Fermi velocity, net spin moment per atom and density of states near the Fermi level in crystals of space group Pmmm from calculations

For 12 crystals of space group Pmmm, the Fermi velocity, net spin moment per atom and density of states near the Fermi level were calculated with r2SCAN. The calculations were done in VASP. The table shows the results. A relaxation with PBEsol was done first. The calculations here use the resulting structures. Unlike the other values, the mean atomic mass is not a result of the calculations. It is taken from the formula.

| crystal | mean Fermi velocity (×10⁵ m/s) | net moment per atom (μB) | DOS within 0.2 eV of the Fermi level (states/eV per atom) | mean atomic mass (u) |
|---|---|---|---|---|
| ScCrH2 | 3.62 | 0.59 | 0.3 | 24.74 |
| TaAlCoRu | 4.10 | 0.25 | 0.4 | 91.98 |
| MnCu3 | 6.25 | 1.01 | 0.4 | 61.39 |
| TiTaCoRu | 4.39 | 0.43 | 0.5 | 97.20 |
| CoCu3 | 4.76 | 0.46 | 0.5 | 62.39 |
| CoAg3 | 5.19 | 0.50 | 0.5 | 95.64 |
| CoNiPtRu | 4.18 | 1.29 | 0.6 | 103.44 |
| TaCoNiRu | 4.06 | 0.35 | 0.6 | 99.91 |
| AlFePdRh | 3.81 | 0.91 | 0.6 | 73.04 |
| AlCoNiIr | 3.30 | 0.59 | 0.8 | 84.21 |
| CoIr3 | 4.44 | 0.47 | 0.9 | 158.90 |
| CoNiPt2 | 3.59 | 0.92 | 0.9 | 126.95 |

The density of states near the Fermi level does not show a clear connection to the net spin moment per atom here.